We used VASP 6.6.1 with HSE06 to calculate the density and formation energy of 15 crystals that contain nitrogen. The table shows what came out.

```
crystal    structure  density (g/cm³)  formation energy (eV/atom)
SrCN2           R-3m              3.1                     -0.9132
YN         rock salt              5.9                     -1.8985
BaTaNO2         P4mm              8.5                     -2.4693
YMgNO         P4/mmm              4.7                     -2.2133
MgZn3C4N8         C2              2.9                     -0.2511
TaNO          P2_1/c             11.0                     -2.0639
Al6AsN5         P31m              3.6                     -1.2272
Na4PC4N3        Fmm2              1.6                      0.0330
Na4P3C4N        Pmm2              1.6                      0.4279
Sc2AlInN4       P4mm              5.4                     -1.2198
YAlIn2N4        Cmmm              7.0                     -0.5814
AlCoNO        Pmc2_1              4.4                     -1.6144
CN              Pnnm              3.6                      0.3039
ScAlIn2N4       Cmmm              6.6                     -0.6077
LiN3            C2/m              1.9                     -0.0914
```

- In general, the formation energy goes down as the density goes up, although not in every case.
- YAlIn2N4 and AlCoNO depart from this pattern. The density is higher for YAlIn2N4 (7.0 g/cm³) than for AlCoNO (4.4 g/cm³), yet the formation energy of YAlIn2N4, at -0.5814 eV/atom, is higher than the -1.6144 eV/atom found for AlCoNO.
- On average, the density is 2.6 g/cm³ for the 5 crystals that contain carbon and 5.9 g/cm³ for the rest.